## Point defects in crystals that contain nitrogen: maximum atomic spin moment and maximum gap near the Fermi level

Below are 9 point defects in crystals that contain nitrogen with their maximum atomic spin moment and maximum gap near the Fermi level, all computed with WC using SIESTA. Geometries come from an earlier relaxation with PBEsol.

| crystal | crystal structure | defect | max. spin moment of an atom (μB) | max. gap near the Fermi level (eV) |
|---|---|---|---|---|
| Si2N2O | Cmc2_1 | Si vacancy, cell of 29 atoms | 0.8 | 4.4 |
| Li12WMoN8 | P-4m2 | Li vacancy (site 1 of 4), cell of 43 atoms | 0.1 | 2.7 |
| Si2GeN4 | P2_1/m | C-doped, cell of 28 atoms | 0.6 | 2.7 |
| AlBN2 | P-4m2 | Al vacancy, cell of 63 atoms | 0.2 | 2.3 |
| Si3Ge3N8 | C2 | Si vacancy (site 1 of 2), cell of 27 atoms | 0.6 | 2.2 |
| Ga3AlN4 | P-43m | Al vacancy, cell of 31 atoms | 0.6 | 1.7 |
| Li2SnN2 | P-3m1 | Li-on-Sn antisite, cell of 30 atoms | 0.4 | 1.7 |
| GaN | wurtzite | N interstitial, cell of 37 atoms | 0.5 | 0.4 |
| Al2PN | R3m | P vacancy, cell of 27 atoms | 0.4 | 0.3 |

The maximum gap near the Fermi level ranges from 0.3 eV for the P vacancy in Al2PN to 4.4 eV for the Si vacancy in Si2N2O. No consistent trend links maximum gap near the Fermi level and maximum atomic spin moment in these data. The 3 crystals that contain silicon have a mean maximum gap near the Fermi level of 3.1 eV, the others one of 1.5 eV.